Crystals that contain sulfur: formation energy and density

For 14 crystals that contain sulfur I calculated the formation energy and density with PBEsol, using VASP, and collected the results in the table below.

\begin{tabular}{lrrr}
\hline
crystal & structure & formation energy (eV/atom) & density (g/cm³) \\
\hline
LiNdSO & P4/nmm & -2.408 & 5.18 \\
Mg2ZnCdSO3 & Pm & -1.718 & 4.29 \\
SrLi2TaNbS7 & Cmmm & -1.141 & 4.23 \\
Na2CdS2 & Ibam & -0.884 & 3.18 \\
Mg3Hg3Se4S2 & Cm & -0.723 & 5.54 \\
Zn3CdSe2S2 & Cmm2 & -0.680 & 4.98 \\
CdSn4S5 & I4/mmm & -0.463 & 5.37 \\
Cu4Hg2GeSnS8 & Amm2 & -0.328 & 5.67 \\
In2TeS & P4/mmm & -0.303 & 6.27 \\
Ag2H2SO & Pm & -0.268 & 5.32 \\
Cu6SeS5 & Cm & -0.223 & 5.14 \\
Hg3TeSeS & P3m1 & -0.145 & 7.86 \\
Hg6SeS5 & P-3m1 & -0.063 & 9.60 \\
As3Se2S & P-3m1 & 0.090 & 5.73 \\
\hline
\end{tabular}

Density and formation energy broadly move in the same direction in this set: a higher density tends to come with a higher formation energy. Compare Mg3Hg3Se4S2 with Cu6SeS5. Although Mg3Hg3Se4S2 has the higher density, 5.54 g/cm³ against 5.14 g/cm³, its formation energy of −0.723 eV/atom is lower than that of Cu6SeS5, −0.223 eV/atom. With a density of 5.18 g/cm³ for LiNdSO and 5.14 g/cm³ for Cu6SeS5, the two are close in that respect, yet the formation energy is quite different (−2.408 eV/atom versus −0.223 eV/atom).